This table holds calculated minimum direct gaps of 8 crystals of three elements. Method: SCAN0, program: VASP. Before these calculations, each structure was relaxed with r2SCAN. Mean atomic masses come from the formulas, not from the calculations.

\begin{tabular}{lrr}
\hline
crystal & mean atomic mass (u) & minimum direct gap (eV) \\
\hline
LiMgN (half-Heusler) & 15 & 4.79 \\
LiMgP (half-Heusler) & 21 & 4.37 \\
LiMgAs (half-Heusler) & 35 & 3.51 \\
MgZn3O4 (Pmmm) & 36 & 4.38 \\
HfSiO4 (I4\_1/amd) & 45 & 8.66 \\
GaAl3As4 (R3m) & 56 & 2.90 \\
Al3GaSb4 (R3m) & 80 & 1.89 \\
Zn2CdTe3 (P3m1) & 104 & 2.58 \\
\hline
\end{tabular}

The minimum direct gap is largest for HfSiO4, at 8.66 eV, and smallest for Al3GaSb4, at 1.89 eV. The mean atomic mass and the minimum direct gap tend to move in opposite directions: a higher mean atomic mass mostly comes with a smaller minimum direct gap. An exception: HfSiO4 has a higher mean atomic mass than LiMgP (45 u against 21 u), while its minimum direct gap is larger (8.66 eV against 4.37 eV). LiMgN 4.79 eV, LiMgP 4.37 eV, LiMgAs 3.51 eV: only one element changes, down the group, and the minimum direct gap drops with each step.